## Results for crystals of two elements: densities of states near the Fermi level

We look at 18 crystals of two elements in this table. The densities of states near the Fermi level were calculated with r2SCAN+D3(BJ), using VASP. The geometry of each crystal was relaxed earlier, using PBEsol. The mean atomic mass is listed for comparison. It is worked out from the formula alone.

```
crystal           mean atomic mass (u)  DOS within 0.2 eV of the Fermi level (states/eV per atom)
Au8S (F-43m)                    178.65                                                       0.14
LaAg2 (P6/mmm)                  118.22                                                       0.83
HgS (P3_121)                    116.33                                                       0.33
GdAs (rock salt)                116.09                                                       0.07
In3Cu (P6_3/mmc)                102.00                                                       0.37
Cu3Pb (P-6m2)                    99.46                                                       0.39
GdP (rock salt)                  94.11                                                       0.07
LaCu2 (P6/mmm)                   88.67                                                       0.58
Ag2F (CdI2 type)                 78.25                                                       0.11
CuSe2 (Pnnm)                     73.83                                                       0.47
InSi (wurtzite)                  71.45                                                       0.42
AlAg (R-3m)                      67.43                                                       0.31
Cu3Ge (P-6m2)                    65.82                                                       0.29
Sr2N (R-3m)                      63.08                                                       0.29
Na3Ag2 (P4/mmm)                  56.94                                                       0.27
LaC2 (I4/mmm)                    54.31                                                       0.31
Mg2Ag (I4/mmm)                   52.16                                                       0.25
Al2Cu (I4/mmm)                   39.17                                                       0.35
```

The density of states near the Fermi level and the mean atomic mass do not follow each other in any clear way in this set.